The lattice parameter a, formation energy, bulk modulus and minimum optical phonon frequency of crystals of space group R32 that contain tin from calculations

For 7 crystals of space group R32 that contain tin, we compute the lattice parameter a, formation energy, bulk modulus and minimum optical phonon frequency with PBEsol, using the unnamed code, and collect the results in the table below.

| crystal | a (Å) | formation energy (eV/atom) | bulk modulus (GPa) | min. optical phonon at Γ (cm⁻¹) |
|---|---|---|---|---|
| Si5Sn | 5.97 | 0.3490 | 85 | 79.37 |
| CdSnO3 | 5.57 | −1.4555 | 153 | 80.09 |
| ZnSnO3 | 5.27 | −1.5775 | 171 | 95.06 |
| Au5Sn | 5.08 | −0.0638 | 147 | 41.68 |
| Ag5Sn | 5.06 | −0.0378 | 108 | 69.94 |
| Pd5Sn | 4.80 | −0.3594 | 188 | 75.64 |
| Ni5Sn | 4.41 | −0.0856 | 202 | 116.04 |

The lattice parameter a ranges from 4.41 Å for Ni5Sn up to 5.97 Å for Si5Sn. Most crystals follow one pattern here: the larger the lattice parameter a, the lower the bulk modulus. CdSnO3 does not follow this trend. Its lattice parameter a is larger than that of Ag5Sn (5.57 Å against 5.06 Å), but its bulk modulus is higher (153 GPa against 108 GPa).